## Results for crystals of three elements: formation energies

For 9 crystals of three elements, the formation energies were calculated with PBE, using VASP. The values are collected below. Unlike the other columns, the mean atomic mass comes from the formula, not from the calculations.

```
crystal    structure  formation energy (eV/atom)  mean atomic mass (u)
CoNiSi4        Fd-3m                       -0.44                 38.33
Ho5Co2Bi      I4/mcm                       -0.36                143.94
Ge7SnC4           Cm                        0.63                 56.26
BaCoSi        P2_1/c                       -0.14                 74.78
ZrSiO4          F222                       -3.00                 30.55
ErFe10Si2       Immm                       -0.25                 60.14
TaW3O8          P2/m                       -2.02                 71.71
ZrWSe5          I4mm                       -0.27                 95.70
Mg3Al2Fe4        P-1                       -0.05                 38.92
```

Of the crystals in the table, Ge7SnC4 has the highest formation energy, 0.63 eV/atom, and ZrSiO4 the lowest, -3.00 eV/atom. The mean atomic masses do not follow the formation energies in any clear way in these data.